# Lattice parameter c and bulk modulus of crystals of space group I-4 that contain selenium

Calculations with SevenNet-0, run in SevenNet, provide the lattice parameter c and bulk modulus of the 7 crystals of space group I-4 that contain selenium in the table below.

```
crystal       c (Å)  bulk modulus (GPa)
AlGaCdSe4   11.0219                  28
MgGa2Se4    11.0315                  33
MgAlGaSe4   11.0006                  34
ZnAlGaSe4   11.0452                  37
Ga4Ge2SeS   11.3751                  41
Ga2CuAgSe4  11.3326                  52
TlCu2BSe4   11.3047                  59
```

The lowest bulk modulus belongs to AlGaCdSe4 (28 GPa), the highest bulk modulus to TlCu2BSe4 (59 GPa). In most cases, a crystal with a higher bulk modulus also shows a larger lattice parameter c. TlCu2BSe4 runs against this tendency: its bulk modulus is higher than that of Ga4Ge2SeS (59 GPa against 41 GPa), yet its lattice parameter c is smaller (11.3047 Å against 11.3751 Å). Splitting the table, we find a mean bulk modulus of 33 GPa for the 3 crystals that contain aluminium and of 46 GPa for all others.